The table below lists the densities of states near the Fermi level of 7 crystals of space group P-3m1, calculated with PBEsol in FLEUR. The crystal structures were relaxed beforehand with r2SCAN. The mean atomic mass column is taken from the formula rather than from the calculations.

```
crystal   DOS within 0.2 eV of the Fermi level (states/eV per atom)  mean atomic mass (u)
Zn2Al3                                                        0.398                  42.3
Hf3CN2                                                        0.266                  95.9
HfRu2N3                                                       0.679                  70.4
Ti3CN2                                                        0.387                  30.6
RuMo2Si6                                                      0.543                  51.3
Zr3CN2                                                        0.305                  52.3
SrAl2Si2                                                      0.149                  39.6
```

Within this set, knowing the mean atomic mass of a crystal says little about its density of states near the Fermi level.